This memo covers 20 crystals that contain platinum. Their density, volume per atom and formation energy were calculated with GPAW using PBEsol, and the results are tabulated below. Unlike the other columns, the mean atomic mass is fixed by the formula and not calculated.

| crystal | density (g/cm³) | volume per atom (Å³) | mean atomic mass (u) | formation energy (eV/atom) |
|---|---|---|---|---|
| FePtSi4 (R-3m) | 7.074 | 14.213 | 61 | −0.469 |
| KPtS6I (P312) | 3.785 | 26.981 | 61 | 0.060 |
| Zr2TiPtSi4 (Pm) | 6.934 | 16.096 | 67 | −0.715 |
| MnCo4Ni2Pt (I4/mmm) | 11.039 | 11.341 | 75 | 0.015 |
| Li3PtSn4 (P2/m) | 6.725 | 21.319 | 86 | −0.285 |
| Hf2Pt2SeS7 (Cm) | 7.062 | 20.585 | 88 | −0.905 |
| VPt2Si3 (Pmc2_1) | 10.258 | 14.174 | 88 | −0.669 |
| CoPtB (Ima2) | 14.138 | 10.368 | 88 | −0.103 |
| Mn2PdPt (Pmmm) | 11.776 | 14.502 | 103 | −0.258 |
| PtGe3Te2Se2 (C2/m) | 7.843 | 21.864 | 103 | −0.114 |
| YAlPt (P-62m) | 8.932 | 19.271 | 104 | −1.118 |
| Pt3Se4S2 (C2/m) | 9.315 | 19.120 | 107 | −0.407 |
| Hf4PtSnC4 (P3m1) | 10.358 | 17.247 | 108 | −0.123 |
| TaPtSi2 (Pmn2_1) | 11.480 | 15.629 | 108 | −0.447 |
| AgPtMo6 (Pm-3) | 11.900 | 15.327 | 110 | 0.103 |
| Pt4Si3Ge (Pm) | 12.742 | 15.267 | 117 | −0.660 |
| Pt4SbAs7 (R3) | 10.695 | 18.457 | 119 | −0.508 |
| InCuAgPt (Pmmm) | 12.698 | 15.735 | 120 | −0.179 |
| PtRu3 (Pmm2) | 15.059 | 13.736 | 125 | 0.048 |
| LuPt5 (P6/mmm) | 18.129 | 17.562 | 192 | −0.576 |

On the whole, crystals with a higher density also have a higher mean atomic mass. Compare CoPtB with Pt4SbAs7: density 14.138 g/cm³ against 10.695 g/cm³, mean atomic mass 88 u against 119 u. Here the higher density comes with a lower mean atomic mass, contrary to the tendency.

Pt4SbAs7 has heavier atoms than CoPtB yet the lower density. This is due to its larger volume per atom, 18.457 Å³ as opposed to 10.368 Å³. LuPt5 shows the highest density in the table, at 18.129 g/cm³, whilst KPtS6I shows the lowest, at 3.785 g/cm³.

It should be borne in mind that some of these crystals exist only on paper, and the calculations do not establish whether all of them can be made.